## Table of minimum direct gap and formation energy for crystals of three elements

This table holds calculated minimum direct gap and formation energy for 17 crystals of three elements. The method is PBE, the program CP2K.

```
crystal	structure	minimum direct gap (eV)	formation energy (eV/atom)
Si3GeC2	C222_1	0.38	0.18
Al2GaSb3	P3m1	0.39	-0.17
NaLiSi2	C2/c	0.89	0.25
B5P4N	R3m	0.93	-0.30
Ti5SiN8	I-4	1.25	-1.24
CaPbO2	Pmma	1.48	-1.90
AlGa2P3	P3m1	1.74	-0.53
Sr4Te3Se	Pm-3m	2.05	-1.83
Mg2Zn3O5	C2/m	2.61	-1.78
Ba3TiO5	I4/mcm	2.81	-2.89
TiC2O6	C2	3.28	-1.54
LuScO3	R3m	3.39	-3.49
AlGaO3	R3c	3.66	-2.37
Zr3HfO8	I-42m	4.20	-3.45
LaTaO4	Pmn2_1	4.32	-3.09
Cs2BrCl	P4mm	4.33	-1.94
ZrHfO4	Pban	4.41	-3.49
```

The largest minimum direct gap in the table belongs to ZrHfO4, 4.41 eV, the smallest to Si3GeC2, 0.38 eV. Crystals with a larger minimum direct gap mostly have a lower formation energy. Compare Cs2BrCl with LuScO3: minimum direct gap 4.33 eV against 3.39 eV, formation energy -1.94 eV/atom against -3.49 eV/atom. The minimum direct gap of Cs2BrCl is larger, and still its formation energy is higher. TiC2O6 and CaPbO2 also run against the tendency, since the minimum direct gap is larger for TiC2O6 (3.28 eV against 1.48 eV) but the formation energy of TiC2O6 (-1.54 eV/atom) is higher than that of CaPbO2 (-1.90 eV/atom).